# Calculated Poisson's ratio and band gap in crystals of space group C2/m

The table lists Poisson's ratio and band gap for 13 crystals of space group C2/m. All values were calculated with r2SCAN in the unnamed plane-wave code.

```
crystal,Poisson's ratio,band gap (eV)
Sr4GeSnO8,0.255,3.5
HfZn3Al2Ga,0.246,0.0
Co2Ni4Pt3,0.313,0.0
Si3Sn,0.223,0.4
GeSn2Te4,0.309,0.0
Fe2Ni4Pt3,0.343,0.0
Mg2ZnHg3O6,0.390,1.9
GeSn2Se4,0.328,0.0
Ta4NbMo,0.355,0.0
V2Cd2O7,0.358,2.9
Si3GeO8,0.220,4.9
InAu7O4,0.471,0.7
TaIr5,0.256,0.0
```

The Poisson's ratio is highest for InAu7O4 (0.471). It is lowest for Si3GeO8 (0.220). Sorting the table by the Poisson's ratio does not bring the band gaps into any clear order. The crystals Sr4GeSnO8 and TaIr5 have nearly the same Poisson's ratio, 0.255 and 0.256. Their band gap differs clearly, with 3.5 eV for Sr4GeSnO8 and 0.0 eV for TaIr5.

Some crystals in this set exist only on paper. Calculations of this kind cannot tell which ones can be made.